Table of maximum gap near the Fermi level and defect formation energy for point defects in crystals that contain lanthanum

For 9 point defects in crystals that contain lanthanum I computed the maximum gap near the Fermi level and defect formation energy using PBEsol as implemented in VASP 6.6.1. The values are collected below.

```json
[
  {"crystal": "La2LuYO6", "crystal structure": "P3m1", "defect": "O vacancy (next to 3 La and 1 Y), cell of 29 atoms", "max. gap near the Fermi level (eV)": 3.0, "defect formation energy (eV)": 6.7},
  {"crystal": "LaAlO3", "crystal structure": "Imma", "defect": "Al vacancy, cell of 39 atoms", "max. gap near the Fermi level (eV)": 3.7, "defect formation energy (eV)": 12.3},
  {"crystal": "LaIO", "crystal structure": "P4/nmm", "defect": "O vacancy, cell of 23 atoms", "max. gap near the Fermi level (eV)": 2.4, "defect formation energy (eV)": 6.6},
  {"crystal": "La2Ti2SiO9", "crystal structure": "C2/m", "defect": "Si-on-Ti antisite (site 1 of 2), cell of 28 atoms", "max. gap near the Fermi level (eV)": 2.9, "defect formation energy (eV)": 1.1},
  {"crystal": "KLaTi2O6", "crystal structure": "Amm2", "defect": "K vacancy, cell of 39 atoms", "max. gap near the Fermi level (eV)": 1.9, "defect formation energy (eV)": 4.2},
  {"crystal": "LaYAl2O6", "crystal structure": "R32", "defect": "Al-on-Y antisite, cell of 40 atoms", "max. gap near the Fermi level (eV)": 4.2, "defect formation energy (eV)": 4.2},
  {"crystal": "CsLaS2", "crystal structure": "R-3m", "defect": "La vacancy, +2% biaxial strain in the (0001) plane, cell of 27 atoms", "max. gap near the Fermi level (eV)": 2.5, "defect formation energy (eV)": 10.0},
  {"crystal": "LaNbO4", "crystal structure": "I4_1/a", "defect": "O vacancy, cell of 23 atoms", "max. gap near the Fermi level (eV)": 2.8, "defect formation energy (eV)": 6.1},
  {"crystal": "La2SeO2", "crystal structure": "P-3m1", "defect": "O vacancy, cell of 29 atoms", "max. gap near the Fermi level (eV)": 1.8, "defect formation energy (eV)": 6.4}
]
```

The largest maximum gap near the Fermi level here belongs to the Al-on-Y antisite in LaYAl2O6, at 4.2 eV. At the other end is the O vacancy in La2SeO2, with 1.8 eV. I see no clear relation between the maximum gap near the Fermi level and the defect formation energy in this table.

For the defect energies I assume neutral defects and atoms exchanged with the pure elements.